This table gives net spin moment per atom and formation energy for 6 crystals of space group I4mm. They were computed in VASP 6.6.1 at the PBE level. Mean atomic masses come from the formulas, not from the calculations.

| crystal | net moment per atom (μB) | mean atomic mass (u) | formation energy (eV/atom) |
|---|---|---|---|
| K2OsBrF5 | 0.222 | 49 | -2.00 |
| EuFe2AsP | 1.359 | 74 | -0.77 |
| Ba2Mn2BiSb3 | 0.000 | 120 | -0.48 |
| V6Al8Ga8Ir7 | 0.285 | 84 | -0.46 |
| FeNiPt | 1.300 | 103 | -0.11 |
| HfFe2SnSb | 0.000 | 106 | 0.14 |

HfFe2SnSb has the highest formation energy, 0.14 eV/atom, while K2OsBrF5 has the lowest, -2.00 eV/atom. Across the table, the formation energy tends to be higher in crystals whose mean atomic mass is higher. The tendency does not hold for Ba2Mn2BiSb3 and FeNiPt. Although the mean atomic mass of Ba2Mn2BiSb3, 120 u, is higher than that of FeNiPt, 103 u, its formation energy of -0.48 eV/atom is lower than the -0.11 eV/atom of FeNiPt.